This page lists the Poisson's ratio, product of resistivity and mean free path and longitudinal speed of sound of 18 crystals that contain aluminium. I calculated all values with r2SCAN in the unnamed plane-wave code.

| crystal | Poisson's ratio | resistivity × mean free path (×10⁻¹⁶ Ω m²) | longitudinal speed of sound (km/s) |
|---|---|---|---|
| Al3PN2 (P3m1) | 0.273 | 72.271 | 9.01 |
| NbAlC2 (P3m1) | 0.318 | 53.364 | 6.81 |
| TiAlRu (I4mm) | 0.273 | 33.204 | 6.69 |
| AlGaCo2 (Heusler) | 0.272 | 17.518 | 6.65 |
| Al3NiCu (P3m1) | 0.215 | 14.955 | 7.29 |
| Al5Co (P2/m) | 0.252 | 14.664 | 7.53 |
| TiAl2Ag (P4/mmm) | 0.264 | 13.735 | 6.17 |
| LuAl3 (Cu3Au type) | 0.169 | 13.388 | 5.65 |
| Al3CoNiPt (P4mm) | 0.314 | 12.515 | 5.89 |
| Al2CuAg (P3m1) | 0.361 | 11.766 | 4.96 |
| AlRu2Mo (Heusler) | 0.334 | 10.685 | 6.39 |
| AlCuAg2 (P3m1) | 0.357 | 10.517 | 4.41 |
| TiTaAl2 (Pmmm) | 0.265 | 10.473 | 5.89 |
| AlAg (NiAs type) | 0.353 | 10.463 | 4.64 |
| AlCuAgIr (P3m1) | 0.319 | 9.575 | 4.72 |
| TaAlCo2 (P4/mmm) | 0.292 | 8.588 | 5.78 |
| Al2CoAg (Heusler) | 0.353 | 8.422 | 5.63 |
| Al2CoCu (Heusler) | 0.303 | 7.889 | 6.61 |

As a rule, the higher the longitudinal speed of sound, the larger the product of resistivity and mean free path, although the trend is not strict. Al2CoCu does not fit the trend. Compared with Al2CuAg, its longitudinal speed of sound is higher (6.61 km/s against 4.96 km/s), while its product of resistivity and mean free path is smaller (7.889 ×10⁻¹⁶ Ω m² against 11.766 ×10⁻¹⁶ Ω m²). Product of resistivity and mean free path ranges from 7.889 ×10⁻¹⁶ Ω m² for Al2CoCu up to 72.271 ×10⁻¹⁶ Ω m² for Al3PN2.